Calculated values of the lattice parameter a, lattice parameter b and formation energy follow for 10 crystals of space group Immm that contain selenium. The method is LDA, and the program is SIESTA.

| crystal | a (Å) | b (Å) | formation energy (eV/atom) |
|---|---|---|---|
| Mg5Se4S | 3.801 | 5.378 | -1.41 |
| Mg2ZnTeSe2 | 3.928 | 5.471 | -0.85 |
| Zn2PbSe3 | 3.859 | 5.727 | -0.39 |
| ZnPb2TeSe2 | 4.140 | 5.953 | -0.38 |
| Zn2SnSe3 | 3.860 | 5.589 | -0.38 |
| ZnCd2TeSe2 | 3.911 | 5.596 | -0.34 |
| Zn2BeSe3 | 3.607 | 5.168 | -0.34 |
| Zn2HgSe3 | 3.800 | 5.411 | -0.31 |
| ZnHg2TeSe2 | 3.917 | 5.638 | -0.22 |
| BiSbSe3 | 4.024 | 5.944 | -0.13 |

Highest value of lattice parameter b: ZnPb2TeSe2, 5.953 Å. Lowest value: Zn2BeSe3, 5.168 Å. A larger lattice parameter b generally goes with a larger lattice parameter a. Compare Zn2PbSe3 with Mg2ZnTeSe2: the lattice parameter b is 5.727 Å and 5.471 Å, so Zn2PbSe3 has the larger lattice parameter b. The lattice parameter a of Zn2PbSe3 (3.859 Å) is nevertheless smaller than that of Mg2ZnTeSe2 (3.928 Å).